Crystals that contain silicon, maximum zone-centre phonon frequency without LO shift, mean nearest-neighbour distance and minimum optical phonon frequency

The data set covers 10 crystals that contain silicon. For each of them the table gives the maximum zone-centre phonon frequency without LO shift, mean nearest-neighbour distance and minimum optical phonon frequency, calculated with PET-OMat-S in UPET 0.3.1.

| crystal | max. phonon at Γ, no LO shift (cm⁻¹) | mean nearest-neighbour distance (Å) | min. optical phonon at Γ (cm⁻¹) |
|---|---|---|---|
| V3Si (Pm-3n) | 337.4 | 2.42 | 161.3 |
| CoNi2PdSi2Ge2 (Pm) | 369.1 | 2.35 | 111.3 |
| Ni2Pt4SiGe2 (Amm2) | 378.2 | 2.42 | 52.8 |
| Ti2Ta2Si3Ge (Pm) | 392.6 | 2.67 | 91.5 |
| ZrSi3Ge4 (P3m1) | 454.6 | 2.45 | -26.9 |
| Si7Ge (R3m) | 497.2 | 2.37 | 78.9 |
| ZrTaSiC (R3m) | 619.1 | 2.35 | 132.8 |
| Ta2MoSiO8 (P-4m2) | 689.9 | 1.99 | -171.4 |
| ZrSiC2 (R3m) | 749.1 | 1.99 | 136.8 |
| SiC11 (Cm) | 1258.2 | 1.57 | 306.0 |

The mean nearest-neighbour distance ranges from 1.57 Å for SiC11 up to 2.67 Å for Ti2Ta2Si3Ge. I see a tendency for crystals with a larger mean nearest-neighbour distance to have a lower maximum zone-centre phonon frequency without LO shift, with some exceptions. Compare ZrSi3Ge4 with CoNi2PdSi2Ge2. With 2.45 Å against 2.35 Å, ZrSi3Ge4 has a larger mean nearest-neighbour distance, yet its maximum zone-centre phonon frequency without LO shift of 454.6 cm⁻¹ is higher than the 369.1 cm⁻¹ of CoNi2PdSi2Ge2. Negative values in the frequency column are imaginary frequencies. They show that the structure, as given, is not stable.